Below are calculated values of band gap, work function and mean nearest-neighbour distance for 6 films with (110) faces. The calculations used PBE+D3 in CP2K.

```
crystal,crystal structure,film,band gap (eV),work function (eV),mean nearest-neighbour distance (Å)
Mg2ZnHgO4(110),–,"8 Å, Hg at the surface",0.00,3.8,2.111
CdO(110),rock salt,6.7 Å,0.00,4.9,2.276
LuSe(110),rock salt,4.0 Å,0.00,3.0,2.737
Ba2Ca5(110),–,"14 Å, Ba at the surface",0.00,2.1,3.848
Sr2Ca5(110),–,"14 Å, Sr at the surface",0.00,2.4,3.855
Ca(110),–,"14 Å, Ca at the surface",0.00,2.6,3.857
```

The mean nearest-neighbour distance ranges from 2.111 Å for Mg2ZnHgO4(110) to 3.857 Å for Ca(110). Sorting by work function roughly sorts by mean nearest-neighbour distance in the opposite direction. The match is not exact. Ca(110) and Ba2Ca5(110) do not fit the tendency. The work function is 2.6 eV for Ca(110) and 2.1 eV for Ba2Ca5(110). The mean nearest-neighbour distance is 3.857 Å for Ca(110) and 3.848 Å for Ba2Ca5(110), so the mean nearest-neighbour distance of Ca(110) is larger.